The table lists the calculated formation energy and density of states near the Fermi level of 10 crystals of space group I4_1/amd, obtained at the PBE level with Quantum ESPRESSO 7.5.

```
crystal,formation energy (eV/atom),DOS within 0.2 eV of the Fermi level (states/eV per atom)
PdF2,-0.9948,0.704
CrB,-0.5311,0.545
LaSi2,-0.6619,0.497
TiTaN2,-1.3450,0.439
AlAg,-0.0226,0.354
BaSi2,-0.3336,0.337
LiAg,-0.2015,0.332
LiNiO2,-1.2819,0.313
ZrHfN2,-1.7387,0.311
ScAuSe2,-0.8877,0.261
```

The highest formation energy belonged to AlAg (-0.0226 eV/atom), the lowest to ZrHfN2 (-1.7387 eV/atom). No clear link between the density of states near the Fermi level and the formation energy emerged from these values.